### Computed values of Fermi velocities across crystals of two elements

The table below lists the Fermi velocities of 14 crystals of two elements, calculated with WC in PySCF 2.15.1. The atomic positions and cell parameters were fixed at the result of a preceding relaxation with PBE. Mean atomic masses are included for reference. They follow from the formula and are not outputs of the calculations.

```
crystal           mean atomic mass (u)  mean Fermi velocity (×10⁵ m/s)
InAg3 (P-6m2)                      110                            11.3
NiPt (CsCl type)                   127                             3.1
NbN (wurtzite)                      53                             3.2
TaAl (WC type)                     104                             5.8
TiMo (CsCl type)                    72                             4.1
AlPt (CsCl type)                   111                             9.0
AlAg (I4_1/amd)                     67                            10.5
NbN (rock salt)                     53                             8.5
HoP (rock salt)                     98                             0.3
TbN (rock salt)                     86                             1.7
CuAu (P4/mmm)                      130                             9.4
TiMo (Cmmm)                         72                             4.4
NiPt (P4/mmm)                      127                             3.2
TaW2 (P-3m1)                       183                             7.1
```

No clear relation between the mean atomic mass and the Fermi velocity can be seen in this table.